## Calculated Debye temperature, Young's modulus and bulk modulus of crystals that contain aluminium

This entry collects calculated values of the Debye temperature, Young's modulus and bulk modulus for 11 crystals that contain aluminium. All calculations were carried out in MACE at the MACE-MPA-0 level.

| crystal | elastic Debye temperature (K) | Young's modulus (GPa) | bulk modulus (GPa) |
|---|---|---|---|
| TiTaAl3Co3 (R-3m) | 405 | 163.9 | 139 |
| AlInAg2Te4 (P222_1) | 159 | 33.9 | 37 |
| Al2InAs3 (Cm) | 296 | 77.0 | 68 |
| La3AlO6 (Cm) | 398 | 133.4 | 97 |
| MgHfAl2O6 (R3) | 613 | 235.6 | 168 |
| LaAl2SbO6 (P4/mmm) | 619 | 269.5 | 181 |
| Al4As3P (Pm) | 381 | 91.7 | 86 |
| TaAl4W (Imma) | 337 | 143.4 | 159 |
| Al4Ni3Cu3Ag2 (P3m1) | 281 | 78.1 | 118 |
| AlIn4As3P2 (R3m) | 255 | 66.1 | 63 |
| TiAlMoC (P6_3mc) | 603 | 269.2 | 196 |

With 269.5 GPa, LaAl2SbO6 shows the highest Young's modulus of the set, while AlInAg2Te4, with 33.9 GPa, shows the lowest. Crystals with a higher bulk modulus tend, on the whole, to have a higher Young's modulus as well. The tendency does not hold for TaAl4W and TiTaAl3Co3. With a bulk modulus of 159 GPa, TaAl4W exceeds TiTaAl3Co3 (139 GPa) in this respect, but its Young's modulus of 143.4 GPa is lower than that of TiTaAl3Co3, which is 163.9 GPa. The 3 crystals that contain indium have a mean Young's modulus of 59.0 GPa, against 173.1 GPa for the remaining entries.